## Surface energy and density of states near the Fermi level of films with (10-10) faces

The values in the table were obtained from PBEsol calculations in FLEUR MaX-R8.1 and cover the surface energy and density of states near the Fermi level of 7 films with (10-10) faces.

```
crystal         crystal structure    film  surface energy (J/m²)  DOS within 0.2 eV of the Fermi level (states/eV per atom)
ZnNiTe2(10-10)              P-3m1  14.6 Å                    0.4                                                      0.584
ZnNiSn2(10-10)              P-3m1  14.4 Å                    1.0                                                      0.438
Sc2In(10-10)             P6_3/mmc   4.3 Å                    1.5                                                      1.487
NiCu(10-10)                  R-3m   5.7 Å                    2.4                                                      1.323
HfN(10-10)              NiAs type   8.1 Å                    2.4                                                      0.339
Nb2C(10-10)             CdI2 type   5.4 Å                    3.3                                                      1.038
Ru(10-10)                     hcp  11.7 Å                    3.4                                                      1.122
```

No clear connection between the density of states near the Fermi level and the surface energy was found in this set. The density of states near the Fermi level ranged from 0.339 states/eV per atom for HfN(10-10) to 1.487 states/eV per atom for Sc2In(10-10), so these two crystals had the lowest and the highest density of states near the Fermi level in the set.